For 6 single layers we calculated the ionisation energy and band gap with LDA, using PySCF 2.15.1, and the results are collected in the following table. The calculations start from structures that had already been relaxed with r2SCAN.

```json
[
  {"crystal": "AlTe", "ionisation energy (eV)": 4.96, "band gap (eV)": 1.447},
  {"crystal": "Al3GaTe4", "ionisation energy (eV)": 5.03, "band gap (eV)": 1.285},
  {"crystal": "AlGaTe2", "ionisation energy (eV)": 5.12, "band gap (eV)": 1.296},
  {"crystal": "GaTe", "ionisation energy (eV)": 5.13, "band gap (eV)": 0.962},
  {"crystal": "AlGa3Te4", "ionisation energy (eV)": 5.13, "band gap (eV)": 1.038},
  {"crystal": "GeSnSe2S2", "ionisation energy (eV)": 6.33, "band gap (eV)": 0.384}
]
```

On the whole, the band gap goes down as the ionisation energy goes up: where the ionisation energy is higher, the band gap tends to be smaller. AlGaTe2 and Al3GaTe4 go against this. Although AlGaTe2 has the higher ionisation energy of the two, 5.12 eV against 5.03 eV, its band gap is larger, 1.296 eV against 1.285 eV. The highest ionisation energy belongs to GeSnSe2S2 (6.33 eV). The lowest ionisation energy belongs to AlTe (4.96 eV).